### Crystals of three elements: mean nearest-neighbour distance, minimum direct gap and formation energy

Below are mean nearest-neighbour distance, minimum direct gap and formation energy for 8 crystals of three elements. The values were computed with r2SCAN+D3(BJ), using VASP 6.6.1.

```
crystal,mean nearest-neighbour distance (Å),minimum direct gap (eV),formation energy (eV/atom)
BiSbTe3 (R3m),3.0598,0.473,-0.20
Bi4As2Se3 (P-3m1),2.8898,0.511,-0.23
Bi2Te2Se (R3m),3.0177,0.822,-0.31
PtSnSe4 (P2/m),2.5516,0.884,-0.46
ZrSeS (P2/m),2.6052,0.977,-1.72
MgAu2F12 (P-4m2),1.9464,1.745,-1.43
Al2TeSe (P-3m1),2.5437,1.940,-0.59
BaSnF4 (P4/nmm),2.3199,3.942,-3.38
```

The largest mean nearest-neighbour distance belongs to BiSbTe3, at 3.0598 Å. The smallest belongs to MgAu2F12, at 1.9464 Å. As a tendency, mean nearest-neighbour distance is smaller in crystals whose minimum direct gap is larger. One exception: Bi2Te2Se, with minimum direct gap 0.822 eV, has a mean nearest-neighbour distance of 3.0177 Å, while Bi4As2Se3, with minimum direct gap 0.511 eV, has 2.8898 Å. So Bi2Te2Se has the larger minimum direct gap but its mean nearest-neighbour distance is larger.